For 9 crystals that contain iron I computed the Poisson's ratio, longitudinal speed of sound and mean nearest-neighbour distance with EAM in LAMMPS. The table gives the results.

\begin{tabular}{lrrrr}
\hline
crystal & structure & Poisson's ratio & longitudinal speed of sound (km/s) & mean nearest-neighbour distance (Å) \\
\hline
Fe2Ni3Pt3 & P4mm & 0.37 & 4.2 & 2.4852 \\
Fe8Co4NiPd3 & Pmm2 & 0.37 & 4.8 & 2.5311 \\
Fe4Ni2PdPt & P4/mmm & 0.36 & 4.4 & 2.5628 \\
FeCoPd2 & Pmmm & 0.36 & 5.1 & 2.6452 \\
FeCo2Ni & P-6m2 & 0.35 & 5.3 & 2.5054 \\
Fe6Co5Pt & Pmmm & 0.34 & 5.5 & 2.4466 \\
Fe2Co3Cu3 & P-4m2 & 0.33 & 4.8 & 2.5276 \\
Fe9CoPdPt & Pm & 0.32 & 5.5 & 2.4597 \\
FeNi7 & Fm-3m & 0.30 & 5.6 & 2.4945 \\
\hline
\end{tabular}

The Poisson's ratio and the longitudinal speed of sound tend to run against each other: a higher Poisson's ratio mostly comes with a lower longitudinal speed of sound. Compared with Fe2Co3Cu3, FeCo2Ni has a higher Poisson's ratio (0.35 against 0.33) and still a longitudinal speed of sound that is higher (5.3 km/s against 4.8 km/s).

Calculations of this kind leave open whether all of these crystals can be made. Some have only been proposed on paper.